# Computed density, band gap, formation energy and mean nearest-neighbour distance across crystals of space group P2_1/c

Calculated with vdW-DF3-opt2 in Quantum ESPRESSO 7.5, the density, band gap, formation energy and mean nearest-neighbour distance of 6 crystals of space group P2_1/c are collected in the table below.

| crystal | density (g/cm³) | band gap (eV) | formation energy (eV/atom) | mean nearest-neighbour distance (Å) |
|---|---|---|---|---|
| HgH6C2 | 3.974 | 4.0 | -0.02 | 1.218 |
| CdH6C2 | 2.546 | 3.6 | -0.01 | 1.220 |
| C5F4 | 2.120 | 2.9 | -0.76 | 1.356 |
| H4C5 | 1.304 | 2.9 | -0.01 | 1.134 |
| C5Cl4 | 2.131 | 2.1 | -0.06 | 1.544 |
| C5Br4 | 3.368 | 1.8 | 0.13 | 1.620 |

As a general tendency, a larger mean nearest-neighbour distance goes with a smaller band gap in this table. Compare CdH6C2 with H4C5. The mean nearest-neighbour distance of CdH6C2 is larger (1.220 Å against 1.134 Å), yet its band gap (3.6 eV) is larger than that of H4C5 (2.9 eV).